We look at 16 crystals of two elements in this table. The density and volume per atom were calculated with PBE+MBD, using VASP. Unlike the other columns, the mean atomic mass depends only on the formula.

| crystal | mean atomic mass (u) | density (g/cm³) | volume per atom (Å³) |
|---|---|---|---|
| BN (zinc blende) | 12 | 3.5 | 5.85 |
| SiC (P6_3mc) | 20 | 3.2 | 10.31 |
| MgS (rock salt) | 28 | 2.8 | 16.88 |
| AlCl (rock salt) | 31 | 1.9 | 26.81 |
| CoO (WC type) | 37 | 6.9 | 9.07 |
| ZnS (zinc blende) | 49 | 4.1 | 19.71 |
| ZnS (wurtzite) | 49 | 4.1 | 19.72 |
| WCl6 (R-3) | 57 | 3.5 | 27.10 |
| Mg3Sb2 (P-3m1) | 63 | 4.2 | 25.19 |
| CdO (rock salt) | 64 | 8.0 | 13.31 |
| BeTe (zinc blende) | 68 | 5.1 | 22.15 |
| PtS2 (CdI2 type) | 86 | 7.7 | 18.63 |
| InAs (zinc blende) | 95 | 5.5 | 28.75 |
| HgS (zinc blende) | 116 | 7.3 | 26.37 |
| HgSe (zinc blende) | 140 | 7.7 | 30.02 |
| HgTe (zinc blende) | 164 | 7.6 | 35.86 |

Compare the density with the mean atomic mass. On the whole, a higher density comes with a higher mean atomic mass. CdO and HgS break the pattern. CdO has the higher density, at 8.0 g/cm³ against 7.3 g/cm³. Its mean atomic mass, 64 u, is lower than the 116 u of HgS. Heavier atoms do not always mean a denser crystal. In HgS, the volume per atom is 26.37 Å³, compared with 13.31 Å³ in CdO. That larger volume is why HgS ends up less dense than CdO, despite its heavier atoms. BN and AlCl are another exception. BN has the higher density (3.5 g/cm³ against 1.9 g/cm³). Yet its mean atomic mass is lower: 12 u against 31 u. The crystal AlCl has heavier atoms than BN, yet a lower density. The reason is space. Each atom in AlCl has a volume of 26.81 Å³, while in BN it is 5.85 Å³. The 3 crystals that contain mercury have a mean density of 7.5 g/cm³. For the others the mean is 4.7 g/cm³.